### Calculated formation energy and volume per atom for crystals that contain titanium

The table lists formation energy and volume per atom for 8 crystals that contain titanium. All values were calculated with r2SCAN in GPAW 26.7.0.

```
crystal       structure  formation energy (eV/atom)  volume per atom (Å³)
TiMoN2              P-6                       -1.07                10.502
ZrTiN2             R-3m                       -1.89                10.791
Ca2TiSnO6        P4/mmm                       -2.84                12.213
Ba2TiPbO6         Fm-3m                       -2.64                14.192
Ti2Mo2Si5Ge3       Amm2                       -0.29                14.353
TiNb3Al12         Im-3m                       -0.34                15.657
TiAlAg         P6_3/mmc                       -0.17                16.495
Zr2Ti3Nb          P-6m2                        0.11                19.090
```

Sorting by volume per atom brings out a trend. A larger volume per atom generally means a higher formation energy. Against the trend, Ca2TiSnO6 has a larger volume per atom than TiMoN2, 12.213 Å³ against 10.502 Å³, and a formation energy that is lower, -2.84 eV/atom against -1.07 eV/atom. Of all entries, Zr2Ti3Nb shows the largest volume per atom (19.090 Å³) and TiMoN2 the smallest (10.502 Å³).